## Calculated band gaps of crystals of space group P-6m2

For 8 crystals of space group P-6m2, the band gaps were calculated with WC, using Elk. The values are collected below. These values rest on structures relaxed earlier with rev-vdW-DF2. Mean atomic masses are given for comparison. They follow from the formula and are not an output of the calculations.

```
crystal    band gap (eV)  mean atomic mass (u)
WMoSe4               0.9                 99.28
TaNbW2Se8            0.0                106.11
WMo3Se8              0.8                 91.95
TaNbW2S8             0.0                 74.83
TaNbW2Te8            0.0                138.53
B2SbN                0.0                 39.35
B2PN                 0.4                 16.65
WMoSe2S2             0.6                 83.64
```

The mean band gap is 0.8 eV for the 3 crystals that contain molybdenum and 0.1 eV for those that do not. The mean atomic masses do not follow the band gaps in any clear way in these data. Compared with measurement, band gaps from WC are usually too small.